Listed below are the band gap and volume per atom of 9 crystals that contain magnesium, as calculated with TM in VASP.

\begin{tabular}{lrr}
\hline
crystal & band gap (eV) & volume per atom (Å³) \\
\hline
MgWSe4 (P2/c) & 0.0 & 23.2 \\
Mg7Pd3 (Im-3m) & 0.0 & 19.6 \\
MgZrInIr (F-43m) & 0.8 & 17.7 \\
Mg3HgTe4 (P-43m) & 1.4 & 33.5 \\
MgTe (R3m) & 2.8 & 33.2 \\
MgO (P4\_2/mnm) & 3.4 & 12.4 \\
MgO (wurtzite) & 3.4 & 11.8 \\
MgCN2 (R-3m) & 3.8 & 10.7 \\
MgSiO3 (Cmcm) & 5.2 & 8.2 \\
\hline
\end{tabular}

The largest volume per atom in the table is found for Mg3HgTe4 (33.5 Å³), and the smallest volume per atom for MgSiO3 (8.2 Å³). Across the table, a larger band gap mostly coincides with a smaller volume per atom. An exception to this tendency is provided by Mg3HgTe4 and Mg7Pd3: Mg3HgTe4 has the larger band gap of the two (1.4 eV against 0.0 eV), yet its volume per atom (33.5 Å³) is larger than that of Mg7Pd3 (19.6 Å³). A further exception is given by MgTe and MgZrInIr: MgTe has the larger band gap (2.8 eV against 0.8 eV), yet its volume per atom of 33.2 Å³ is larger than that of MgZrInIr (17.7 Å³). A mean volume per atom of 10.8 Å³ is obtained for the 3 crystals that contain oxygen, and one of 23.0 Å³ for the rest.